For 9 crystals that contain zirconium, the maximum zone-centre phonon frequency without LO shift and elastic constant C44 were calculated with LDA in SIESTA and collected in the table below.

```
crystal	max. phonon at Γ, no LO shift (cm⁻¹)	C44 (GPa)
ZrRu (CsCl type)	199	72.43
Zr4CoIr3Sb4 (P-43m)	253	79.39
ZrGe (rock salt)	256	27.01
ZrCoAs (half-Heusler)	263	83.18
ZrWS4 (P-6m2)	418	10.87
BaZrN2 (R-3m)	577	88.64
Zr3CN (R3c)	590	109.13
ZrMoCN (R3m)	660	200.81
Ba2ZrSnO6 (P4/mmm)	741	93.96
```

The highest maximum zone-centre phonon frequency without LO shift in the table belonged to Ba2ZrSnO6 (741 cm⁻¹), the lowest to ZrRu (199 cm⁻¹). A higher elastic constant C44 tended to go with a higher maximum zone-centre phonon frequency without LO shift in this table. An example that did not follow was Zr4CoIr3Sb4 against ZrWS4. The elastic constant C44 was 79.39 GPa for Zr4CoIr3Sb4 and 10.87 GPa for ZrWS4, yet the maximum zone-centre phonon frequency without LO shift of Zr4CoIr3Sb4 (253 cm⁻¹) was lower than that of ZrWS4 (418 cm⁻¹). Averaged over the 3 crystals that contain nitrogen, the maximum zone-centre phonon frequency without LO shift was 609 cm⁻¹. For the remaining crystals the mean was 355 cm⁻¹.